Listed are 10 films that contain scandium with their minimum direct gap and surface energy, all computed at the PBEsol level in Quantum ESPRESSO.

<table>
<tr><th>crystal</th><th>crystal structure</th><th>film</th><th>minimum direct gap (eV)</th><th>surface energy (J/m²)</th></tr>
<tr><td>YScO3(010)</td><td>P2_1/m</td><td>3.7 Å</td><td>3.7</td><td>1.0</td></tr>
<tr><td>Sc2O3(100)</td><td>C2/m</td><td>17.2 Å</td><td>3.5</td><td>1.2</td></tr>
<tr><td>ScGaO3(100)</td><td>C2/m</td><td>18.8 Å</td><td>3.5</td><td>0.6</td></tr>
<tr><td>LaScO3(001)</td><td>Pnma</td><td>5.6 Å</td><td>3.5</td><td>1.2</td></tr>
<tr><td>ScInO3(0001)</td><td>R-3</td><td>9.6 Å</td><td>3.0</td><td>1.2</td></tr>
<tr><td>ScNbO4(001)</td><td>P2/c</td><td>7.6 Å</td><td>2.8</td><td>1.4</td></tr>
<tr><td>ScAl3N4(11-20)</td><td>P3m1</td><td>6.4 Å</td><td>2.6</td><td>1.9</td></tr>
<tr><td>Sc3Ga2N5(110)</td><td>I4/mmm</td><td>4.4 Å</td><td>0.5</td><td>1.1</td></tr>
<tr><td>ScN(001)</td><td>rock salt</td><td>4.5 Å</td><td>0.4</td><td>1.3</td></tr>
<tr><td>YScN2(010)</td><td>C2/m</td><td>5.0 Å</td><td>0.3</td><td>2.7</td></tr>
</table>

YScN2(010) has the highest surface energy in the table (2.7 J/m²), ScGaO3(100) the lowest surface energy (0.6 J/m²). A higher surface energy tends to go with a smaller minimum direct gap. Sc2O3(100) is an exception: its surface energy is higher than that of Sc3Ga2N5(110) (1.2 J/m² against 1.1 J/m²), yet its minimum direct gap is larger (3.5 eV against 0.5 eV). The surface energy averages 1.1 J/m² among the 6 crystals that contain oxygen and 1.8 J/m² among the others.